Density and lattice parameter a of crystals of space group P-43m that contain tin

Each row of the table is one of 9 crystals of space group P-43m that contain tin, and the columns give its density and lattice parameter a. The numbers were calculated in VASP 6.6.1 with PBE.

| crystal | density (g/cm³) | a (Å) |
|---|---|---|
| SnS4 | 3.6 | 4.8262 |
| Y4Sn3N4 | 5.0 | 6.3231 |
| Ge7Sn | 5.1 | 5.8878 |
| Hf3SnS4 | 7.4 | 5.6077 |
| Cd4Sn | 6.3 | 5.3204 |
| AlSn4 | 5.5 | 5.3228 |
| SiSn7 | 5.2 | 6.5067 |
| Si3Sn4 | 4.4 | 5.9383 |
| SnP4 | 3.1 | 5.0763 |

Knowing the lattice parameter a of a crystal in this table tells you little about its density.